We calculate the densities of states near the Fermi level of 6 crystals that contain germanium. We use PBE and run the calculations in CP2K 2026.2. The table below shows the results. Before these calculations we relax all structures with PBEsol. The column of mean atomic mass needs no calculation. The formula determines it.

| crystal | DOS within 0.2 eV of the Fermi level (states/eV per atom) | mean atomic mass (u) |
|---|---|---|
| NiPd2IrGe2 (P-4m2) | 0.374 | 102 |
| PtGe4 (P4/nbm) | 0.389 | 97 |
| Ca2Pd2Ge (Fdd2) | 0.322 | 73 |
| CoGe (C2/m) | 0.547 | 66 |
| FeGe (P2_13) | 0.798 | 64 |
| MoGeC2 (P3m1) | 0.427 | 48 |

The density of states near the Fermi level and the mean atomic mass tend to move in opposite directions. A higher density of states near the Fermi level usually goes with a lower mean atomic mass. Ca2Pd2Ge has a density of states near the Fermi level of 0.322 states/eV per atom and a mean atomic mass of 73 u. NiPd2IrGe2 has a higher density of states near the Fermi level, 0.374 states/eV per atom. Its mean atomic mass, 102 u, is nonetheless higher. This pair goes against the trend. Ca2Pd2Ge shows the lowest density of states near the Fermi level, 0.322 states/eV per atom. FeGe shows the highest, 0.798 states/eV per atom.